For 7 crystals that contain selenium we compute the formation energy and minimum direct gap with LDA, using GPAW, and collect the results in the table below.

```
crystal	structure	formation energy (eV/atom)	minimum direct gap (eV)
ZnBeTeSe	R3m	-0.5409	1.4
In2SeS	Pmn2_1	-0.5486	1.2
InTlSe2	I4/mcm	-0.4696	0.2
MoTeSe	P-6m2	-0.4995	0.7
Ga2SeS	P6_3mc	-0.6282	1.2
CsNaMgSe2	P-4m2	-0.8272	1.6
ZnSe	wurtzite	-0.6671	1.3
```

On the whole, the formation energy falls as the minimum direct gap rises, although the trend admits exceptions. ZnBeTeSe and Ga2SeS depart from the trend. With a minimum direct gap of 1.4 eV, ZnBeTeSe exceeds Ga2SeS (1.2 eV), yet the formation energy of ZnBeTeSe, −0.5409 eV/atom, is higher than that of Ga2SeS, −0.6282 eV/atom. The minimum direct gap spans a range from 0.2 eV for InTlSe2 to 1.6 eV for CsNaMgSe2.